A survey of crystals of three elements by calculated volume per atom and formation energy

For 11 crystals of three elements, the volume per atom and formation energy listed here were calculated with LDA, using VASP 6.6.1. The mean atomic mass is given by the chemical formula alone and was not calculated.

```
crystal,structure,mean atomic mass (u),volume per atom (Å³),formation energy (eV/atom)
Ag2PtIr3,P4mm,164.6,14.7,0.076
InPd12Pb3,Im-3m,125.8,15.9,-0.339
TiTaSi2,P4/mmm,71.2,14.5,-0.374
WMoS6,P4/mmm,59.0,24.5,-0.127
TiMoSi,I4_1md,57.3,15.5,0.137
TiMoC,P3m1,51.9,12.1,-0.511
Si5Ge6C,P3m1,49.0,19.5,0.254
Zr2TiO6,Immm,36.3,10.1,-3.626
MgZnO2,Ima2,30.4,12.0,-2.330
MgZnO2,R3m,30.4,11.5,-2.340
B3P2N,Cmcm,18.1,12.8,-0.349
```

Where the volume per atom is larger, the formation energy is usually higher too. An exception appears with InPd12Pb3 and Ag2PtIr3. Although InPd12Pb3 has the larger volume per atom (15.9 Å³ against 14.7 Å³), its formation energy of −0.339 eV/atom is lower than the 0.076 eV/atom of Ag2PtIr3. Another counterexample involves WMoS6 and TiMoSi. The volume per atom of WMoS6 is larger, at 24.5 Å³ against 15.5 Å³ for TiMoSi, whereas its formation energy, −0.127 eV/atom, is lower than that of TiMoSi, 0.137 eV/atom.